## Density, mean nearest-neighbour distance and formation energy across crystals of space group P-62m

Tabulated are calculated density, mean nearest-neighbour distance and formation energy (r2SCAN, VASP 6.6.1) for 12 crystals of space group P-62m.

```
crystal     density (g/cm³)  mean nearest-neighbour distance (Å)  formation energy (eV/atom)
NaO                    2.69                                 1.94                       -1.26
K3Ta3B2O12             5.52                                 1.84                       -2.89
Lu3Sc5Te               6.22                                 3.11                       -0.33
YAgSi                  6.23                                 2.78                       -0.66
LaZnNi                 7.39                                 2.74                       -0.37
MgCd5                  7.58                                 2.99                       -0.03
TaV5N6                 8.08                                 2.06                       -1.27
NiPdGe                 9.73                                 2.48                       -0.29
LiHf5                 11.65                                 3.07                        0.20
ThCdIr                13.24                                 2.89                       -0.68
HfReSi                13.91                                 2.57                       -0.86
Pt2Si                 15.86                                 2.41                       -0.64
```

Among these crystals, LiHf5 shows the highest formation energy and K3Ta3B2O12 the lowest, with 0.20 eV/atom and -2.89 eV/atom. Crystals with a higher formation energy mostly have a larger mean nearest-neighbour distance as well. The trend does not hold for NiPdGe and ThCdIr: with a higher formation energy (-0.29 eV/atom against -0.68 eV/atom), NiPdGe has a smaller mean nearest-neighbour distance (2.48 Å against 2.89 Å).